The table lists effective electron mass, band gap and mean nearest-neighbour distance for 12 crystals of 5 elements, all calculated with PBE in the unnamed code.

\begin{tabular}{lrrrr}
\hline
crystal & structure & electron mass (mₑ) & band gap (eV) & mean nearest-neighbour distance (Å) \\
\hline
NaLiH4Cl2O2 & Cmcm & 0.47 & 5.12 & 1.48 \\
Al2Ga2SiGeO10 & P1 & 0.38 & 3.33 & 1.76 \\
SnP2H5CI3 & Amm2 & 0.36 & 1.08 & 1.85 \\
ZrHfTiGeO8 & I-4 & 2.39 & 3.19 & 1.88 \\
Mg4Ti2SiGeO12 & R3 & 1.51 & 3.28 & 1.90 \\
LiNbAgSbO6 & R3 & 0.64 & 1.57 & 2.03 \\
SrMgNb2Pb2O9 & P-3m1 & 0.68 & 2.80 & 2.13 \\
BaSr2Zr2SnO9 & Cmmm & 0.52 & 3.69 & 2.25 \\
MgZn2Cd3Se2S4 & P3m1 & 0.14 & 1.27 & 2.47 \\
Zn3HgTe2SeS & Cm & 0.05 & 0.34 & 2.51 \\
Al3In3SbAs2P3 & P31m & 0.07 & 0.30 & 2.53 \\
Al3In3Sb2As3P & P31m & 0.04 & 0.34 & 2.54 \\
\hline
\end{tabular}

- On the whole, crystals with a larger mean nearest-neighbour distance have a smaller band gap, though not without exception.
- The trend fails for BaSr2Zr2SnO9 and SnP2H5CI3. Although the mean nearest-neighbour distance of BaSr2Zr2SnO9 is larger (2.25 Å, against 1.85 Å), its band gap is larger, at 3.69 eV against 1.08 eV.
- For SnP2H5CI3 and ZrHfTiGeO8 the mean nearest-neighbour distance is almost equal (1.85 Å, 1.88 Å), while the band gap is 1.08 eV for the first and 3.19 eV for the second.
- Al3In3Sb2As3P has the largest mean nearest-neighbour distance, at 2.54 Å. NaLiH4Cl2O2 has the smallest, at 1.48 Å.

Bear in mind that some of these crystals exist only on paper. Calculations like these do not show whether they can be made.